Worked example: mean nearest-neighbour distance and ionisation energy of films that contain tin

The table below lists the mean nearest-neighbour distance and ionisation energy of 11 films that contain tin, all calculated with r2SCAN in VASP.

```
crystal	crystal structure	film	mean nearest-neighbour distance (Å)	ionisation energy (eV)
TiSnS4(110)	Imma	5.0 Å	2.349	6.3
GeSnSb2Te5(010)	Cm	12.4 Å	2.812	4.6
Sr2HfSnO6(100)	I4/m	8.5 Å	2.106	6.2
SnPb4TeS4(11-20)	R3m	8.5 Å	2.745	4.5
HfSnO4(001)	P2_1/c	5.3 Å	1.969	7.1
SnPb2Te2Se(100)	Imm2	6.7 Å	3.008	4.3
Sn3N4(0001)	P6_3/m	8.6 Å	2.009	5.9
SnPb4Te5(11-20)	R-3m	9.1 Å	3.038	4.8
SnTe(001)	rock salt	6.3 Å	2.899	4.1
SnPb4S5(010)	Immm	8.7 Å	2.864	4.4
SnPb2Se3(100)	I4/mmm	4.3 Å	2.822	4.9
```

The highest ionisation energy in the table belongs to HfSnO4(001), at 7.1 eV, and the lowest to SnTe(001), at 4.1 eV. Crystals with a larger mean nearest-neighbour distance tend, on the whole, to have a lower ionisation energy. This does not hold for every pair. Although the mean nearest-neighbour distance of SnPb4Te5(11-20) (3.038 Å) is larger than that of SnPb4S5(010) (2.864 Å), the ionisation energy of SnPb4Te5(11-20) is higher: 4.8 eV against 4.4 eV. A further case runs against the trend. For TiSnS4(110) the mean nearest-neighbour distance is 2.349 Å and for Sn3N4(0001) it is 2.009 Å, so TiSnS4(110) has the larger mean nearest-neighbour distance. Even so, the ionisation energy of TiSnS4(110), 6.3 eV, is higher than the 5.9 eV of Sn3N4(0001).